The table below lists the elastic constant C12 and elastic constant C13 of 9 crystals of three elements, which I calculated with r2SCAN+D3(BJ)-ATM in the unnamed code.

| crystal | C12 (GPa) | C13 (GPa) |
|---|---|---|
| ZnSiN2 (P3m1) | 129 | 91.3 |
| Al2PN (R3m) | 69 | 63.0 |
| GaAlAs2 (P-4m2) | 27 | 55.0 |
| Au2BrF (I4_1md) | 13 | 24.3 |
| Ga2SbAs (P3m1) | 38 | 29.5 |
| TiSiO4 (P-42_1m) | 204 | 184.4 |
| Al3Sb2As (P3m1) | 41 | 29.7 |
| ZrTiS4 (P-3m1) | 29 | 8.2 |
| MgSiN2 (P3m1) | 114 | 72.4 |

Where the elastic constant C12 is higher, the elastic constant C13 is mostly higher as well. I would point to Ga2SbAs and GaAlAs2 as a case that goes against this. Although Ga2SbAs has the higher elastic constant C12 (38 GPa, compared with 27 GPa), its elastic constant C13 (29.5 GPa) is lower than that of GaAlAs2 (55.0 GPa). I find the highest elastic constant C12 for TiSiO4, at 204 GPa, and the lowest for Au2BrF, at 13 GPa. The 3 crystals that contain silicon have a mean elastic constant C12 of 149 GPa, the others one of 36 GPa.